**Properties of crystals of space group P6_3/mmc: lattice thermal conductivity at 300 K and lattice parameter a**

The table below lists the lattice thermal conductivity at 300 K and lattice parameter a of 10 crystals of space group P6_3/mmc, calculated with PET-OMat-S in UPET. The mean atomic mass is not a calculated result but follows directly from the chemical formula.

\begin{tabular}{lrrr}
\hline
crystal & lattice thermal conductivity at 300 K (W/(m K)) & a (Å) & mean atomic mass (u) \\
\hline
NaS & 1.3 & 4.518 & 27.52 \\
KZnAs & 3.4 & 4.270 & 59.80 \\
InTlS2 & 1.0 & 3.910 & 95.83 \\
YCuO2 & 17.0 & 3.545 & 46.11 \\
LiNbS2 & 12.1 & 3.384 & 40.99 \\
GaInO3 & 16.8 & 3.371 & 46.51 \\
GaCuO2 & 17.2 & 3.018 & 41.32 \\
AlAgO2 & 34.4 & 2.915 & 41.71 \\
MgMoN2 & 50.3 & 2.907 & 37.07 \\
AlCuO2 & 44.9 & 2.875 & 30.63 \\
\hline
\end{tabular}

Among these crystals, MgMoN2 shows the highest lattice thermal conductivity at 300 K (50.3 W/(m K)), while InTlS2 shows the lowest (1.0 W/(m K)). Crystals with a higher lattice thermal conductivity at 300 K generally have a smaller lattice parameter a. The tendency does not hold for NaS and InTlS2: NaS has the higher lattice thermal conductivity at 300 K of the two, 1.3 W/(m K) against 1.0 W/(m K), but its lattice parameter a, 4.518 Å, is larger than that of InTlS2, 3.910 Å.